Band gaps of crystals that contain germanium

r2SCAN+SOC calculations in VASP supplied the band gaps of the 6 crystals that contain germanium in the following table. The structures used here come from an earlier relaxation carried out with r2SCAN. The mean atomic mass is fixed by the composition and is not an outcome of the calculations.

| crystal | structure | mean atomic mass (u) | band gap (eV) |
|---|---|---|---|
| HfSiGe | Fdd2 | 93.1 | 0.00 |
| SiGe2Pb | P-4m2 | 95.1 | 0.00 |
| GeSn | Pmma | 95.7 | 0.00 |
| SiGe2Sn | P-4m2 | 73.0 | 0.18 |
| K3AuGe4 | Pmmn | 75.6 | 0.90 |
| Rb3AuGe4 | Pmmn | 93.0 | 0.99 |

On the whole, the mean atomic mass is lower where the band gap is larger. Rb3AuGe4 and SiGe2Sn do not fit the pattern. With 0.99 eV, Rb3AuGe4 has a larger band gap than SiGe2Sn with 0.18 eV, yet the mean atomic mass of Rb3AuGe4 (93.0 u) is higher than that of SiGe2Sn (73.0 u).